# Calculated ionisation energy, electron affinity and minimum direct gap of films with (11-20) faces

Below are the ionisation energy, electron affinity and minimum direct gap for 9 films with (11-20) faces. I obtained every value from PBE calculations run in VASP 6.6.1. The starting point was a set of structures relaxed earlier with PBEsol.

| crystal | crystal structure | film | ionisation energy (eV) | electron affinity (eV) | minimum direct gap (eV) |
|---|---|---|---|---|---|
| AlInTeC(11-20) | R3m | 7.7 Å | 4.9 | 3.88 | 1.07 |
| Al2BAs3(11-20) | P3m1 | 5.7 Å | 4.5 | 4.37 | 0.16 |
| InCuSe2(11-20) | P3m1 | 4.1 Å | 5.0 | 3.96 | 1.04 |
| MgGeN2(11-20) | P3m1 | 16.0 Å | 4.6 | 3.98 | 0.60 |
| Mg3P2(11-20) | P-3m1 | 6.2 Å | 4.6 | 3.94 | 0.69 |
| AgHF2(11-20) | R-3m | 7.4 Å | 6.0 | 4.07 | 1.91 |
| Ge3Sn(11-20) | R3m | 8.3 Å, H-capped | 4.5 | 3.68 | 0.94 |
| AlH3(11-20) | R-3c | 6.6 Å | 6.3 | 3.96 | 2.82 |
| ZnSiN2(11-20) | R3m | 6.1 Å | 5.6 | 4.16 | 1.51 |

I find the largest electron affinity for Al2BAs3(11-20), at 4.37 eV, and the smallest electron affinity for Ge3Sn(11-20), at 3.68 eV. I see no clear relation between ionisation energy and electron affinity in this table.